Crystals of space group R3m that contain antimony and their longitudinal speed of sound, Young's modulus and Debye temperature

This table covers 15 crystals of space group R3m that contain antimony. For each crystal it gives the longitudinal speed of sound, Young's modulus and Debye temperature. The values come from calculations with SevenNet-0 in SevenNet.

```json
[
  {"crystal": "Al2Ga5SbAs6", "longitudinal speed of sound (km/s)": 4.303, "Young's modulus (GPa)": 62.51, "elastic Debye temperature (K)": 258.0},
  {"crystal": "Ti2CoRuSb2", "longitudinal speed of sound (km/s)": 4.612, "Young's modulus (GPa)": 78.37, "elastic Debye temperature (K)": 246.9},
  {"crystal": "In7Au4Sb", "longitudinal speed of sound (km/s)": 2.417, "Young's modulus (GPa)": 17.30, "elastic Debye temperature (K)": 92.4},
  {"crystal": "Ga7Sb2P5", "longitudinal speed of sound (km/s)": 4.469, "Young's modulus (GPa)": 61.79, "elastic Debye temperature (K)": 264.4},
  {"crystal": "BaZrNi2Sb2", "longitudinal speed of sound (km/s)": 3.636, "Young's modulus (GPa)": 58.37, "elastic Debye temperature (K)": 209.0},
  {"crystal": "SrZrNi2Sb2", "longitudinal speed of sound (km/s)": 3.896, "Young's modulus (GPa)": 66.42, "elastic Debye temperature (K)": 230.8},
  {"crystal": "GaAlSb2", "longitudinal speed of sound (km/s)": 3.804, "Young's modulus (GPa)": 44.91, "elastic Debye temperature (K)": 203.5},
  {"crystal": "Al2Ga5Sb4P3", "longitudinal speed of sound (km/s)": 3.912, "Young's modulus (GPa)": 45.46, "elastic Debye temperature (K)": 219.2},
  {"crystal": "NiSnSb2", "longitudinal speed of sound (km/s)": 3.092, "Young's modulus (GPa)": 17.84, "elastic Debye temperature (K)": 111.7},
  {"crystal": "AlGa2InSb4", "longitudinal speed of sound (km/s)": 3.455, "Young's modulus (GPa)": 38.45, "elastic Debye temperature (K)": 178.2},
  {"crystal": "AlInBiSb", "longitudinal speed of sound (km/s)": 3.031, "Young's modulus (GPa)": 31.30, "elastic Debye temperature (K)": 147.2},
  {"crystal": "Ga5Sb2As2P", "longitudinal speed of sound (km/s)": 3.804, "Young's modulus (GPa)": 49.31, "elastic Debye temperature (K)": 217.6},
  {"crystal": "In7Sb2P5", "longitudinal speed of sound (km/s)": 3.627, "Young's modulus (GPa)": 41.88, "elastic Debye temperature (K)": 194.1},
  {"crystal": "K2Na3CuSb2", "longitudinal speed of sound (km/s)": 2.815, "Young's modulus (GPa)": 16.88, "elastic Debye temperature (K)": 153.1},
  {"crystal": "Al7Sb2P5", "longitudinal speed of sound (km/s)": 5.974, "Young's modulus (GPa)": 73.69, "elastic Debye temperature (K)": 354.9}
]
```

No crystal in the table has a Young's modulus above that of Ti2CoRuSb2, which is 78.37 GPa. No crystal has one below that of K2Na3CuSb2, which is 16.88 GPa. The Young's modulus and the longitudinal speed of sound tend to rise together. There may be exceptions. Not every pair follows the trend. For BaZrNi2Sb2, the Young's modulus is 58.37 GPa and the longitudinal speed of sound is 3.636 km/s. For Al2Ga5Sb4P3, they are 45.46 GPa and 3.912 km/s. So BaZrNi2Sb2 has the higher Young's modulus but the lower longitudinal speed of sound. In Al7Sb2P5 73.69 GPa, Ga7Sb2P5 61.79 GPa, In7Sb2P5 41.88 GPa, one element moves down its group. The Young's modulus decreases every time.